For 11 iron-doped crystals, the table shows distance to the site's neighbours and change in volume per atom. These are results of SevenNet-l3i5 calculations run in SevenNet.

```
crystal     crystal structure                                                               defect  mean distance to neighbours (Å)  change in volume (%)
Zn2SiGeAs4                I-4                                           Fe-doped, cell of 32 atoms                            2.279                 -1.36
Al2Ru                  I4/mmm  Fe-doped, −0.5% biaxial strain in the (001) plane, cell of 27 atoms                            2.773                 -0.53
NbCuPd6                P4/mmm                                           Fe-doped, cell of 32 atoms                            2.780                 -0.23
NbCu2             cubic Laves                                           Fe-doped, cell of 24 atoms                            2.427                 -0.17
CoSi                    P2_13                                           Fe-doped, cell of 32 atoms                            2.541                  0.04
Co3NiB2                  Cmmm                                           Fe-doped, cell of 36 atoms                            2.482                  0.10
MgZn2O3                P6_3mc                                           Fe-doped, cell of 36 atoms                            2.043                  0.31
TaNbCo4                 F-43m                                           Fe-doped, cell of 24 atoms                            2.374                  0.38
Al2CuO4                spinel                                           Fe-doped, cell of 28 atoms                            1.929                  0.94
LaAlO3                   R-3c                                           Fe-doped, cell of 40 atoms                            1.990                  1.25
CoPtO2                   R-3m                                           Fe-doped, cell of 28 atoms                            1.987                  1.71
```

Crystals with a larger distance to the site's neighbours mostly have a smaller change in volume per atom. Fe-doped CoSi and Fe-doped Zn2SiGeAs4 are an exception. The distance to the site's neighbours of Fe-doped CoSi, 2.541 Å, exceeds that of Fe-doped Zn2SiGeAs4, 2.279 Å, yet the change in volume per atom of Fe-doped CoSi is larger: 0.04 % against -1.36 %. The change in volume per atom ranges from -1.36 % for Fe-doped Zn2SiGeAs4 to 1.71 % for Fe-doped CoPtO2.